Crystals of space group Cm that contain tellurium: volume per atom and band gap

For 8 crystals of space group Cm that contain tellurium, the table gives the volume per atom and band gap as calculated with LDA in VASP.

```
crystal      volume per atom (Å³)  band gap (eV)
Hg7Te5Se2                   31.96          0.000
Ge2Sb2Te5                   29.35          0.000
Mg6Te3SeS2                  27.30          1.999
Hg7Te5SeS                   31.38          0.000
Mg4TeSe3                    27.06          1.935
GaInTe3                     29.61          0.177
ZnCd2Hg3Te6                 32.26          0.000
Ge2TeS                      22.26          0.396
```

Highest value of volume per atom: ZnCd2Hg3Te6, 32.26 Å³. Lowest value: Ge2TeS, 22.26 Å³. A larger volume per atom generally goes with a smaller band gap. Mg6Te3SeS2 and Ge2TeS run against this tendency. Mg6Te3SeS2 has the larger volume per atom, 27.30 Å³ against 22.26 Å³, but its band gap, 1.999 eV, is larger than the 0.396 eV of Ge2TeS. Mean volume per atom: 31.87 Å³ for the 3 crystals that contain mercury, 27.12 Å³ for the rest.